Below are the band gap, volume per atom and density of 9 crystals that contain fluorine. These were computed, not measured. We used PBEsol as run in VASP. The mean atomic mass in the table followed directly from each formula.

```
crystal                    band gap (eV)  mean atomic mass (u)  volume per atom (Å³)  density (g/cm³)
LiF (rock salt)                      9.1                  13.0                   8.1              2.7
NaHF2 (R-3m)                         6.8                  15.5                  11.9              2.2
NaHF2 (C2/m)                         6.9                  15.5                  12.0              2.1
NaF (CsCl type)                      5.8                  21.0                  11.1              3.1
KF (P6_3/mmc)                        5.4                  29.0                  22.7              2.1
TlAsF4 (P4/mmm)                      2.5                  59.2                  14.8              6.6
CsSnF3 (cubic perovskite)            1.4                  61.7                  21.0              4.9
SrTlF3 (cubic perovskite)            4.3                  69.8                  20.7              5.6
Cs2BrF (R-3m)                        4.4                  91.2                  35.0              4.3
```

The largest band gap belonged to LiF. It came to 9.1 eV. The smallest belonged to CsSnF3, at 1.4 eV. Band gap and mean atomic mass tended to move in opposite directions. A larger band gap usually came with a lower mean atomic mass. The tendency failed for Cs2BrF and TlAsF4. Cs2BrF had a larger band gap (4.4 eV against 2.5 eV). But its mean atomic mass of 91.2 u was higher than the 59.2 u of TlAsF4.